We calculated mean nearest-neighbour distance and bulk modulus for 14 crystals of three elements with rev-vdW-DF2. CP2K 2026.2 was used for all runs. The results are listed below.

<table>
<tr><th>crystal</th><th>mean nearest-neighbour distance (Å)</th><th>bulk modulus (GPa)</th></tr>
<tr><td>TaSnSe4 (P2/m)</td><td>2.6393</td><td>33</td></tr>
<tr><td>BiSbSe3 (R3m)</td><td>2.9130</td><td>37</td></tr>
<tr><td>Ge4Se3S (R3m)</td><td>2.6099</td><td>40</td></tr>
<tr><td>PtSnS4 (P-3m1)</td><td>2.5099</td><td>43</td></tr>
<tr><td>CdHg4S5 (I-4m2)</td><td>2.5837</td><td>54</td></tr>
<tr><td>Cd2TeS (P4/mmm)</td><td>2.9199</td><td>59</td></tr>
<tr><td>SiPbC2 (P-6m2)</td><td>1.9935</td><td>62</td></tr>
<tr><td>WMo3S8 (P6_3/mmc)</td><td>2.4098</td><td>63</td></tr>
<tr><td>WMo3S8 (Cmcm)</td><td>2.4098</td><td>63</td></tr>
<tr><td>Li2PtO2 (Immm)</td><td>1.9731</td><td>92</td></tr>
<tr><td>Sc3GaC (Pm-3m)</td><td>2.4122</td><td>104</td></tr>
<tr><td>YSc2N3 (Immm)</td><td>2.2689</td><td>189</td></tr>
<tr><td>SrTaO3 (cubic perovskite)</td><td>2.1817</td><td>192</td></tr>
<tr><td>HfTiN2 (P4/mmm)</td><td>2.1930</td><td>274</td></tr>
</table>

A larger mean nearest-neighbour distance tends to go with a lower bulk modulus. This is a tendency, not a strict rule. The tendency does not hold for Sc3GaC and SiPbC2. Here Sc3GaC has the larger mean nearest-neighbour distance, 2.4122 Å against 1.9935 Å, but a higher bulk modulus, 104 GPa against 62 GPa.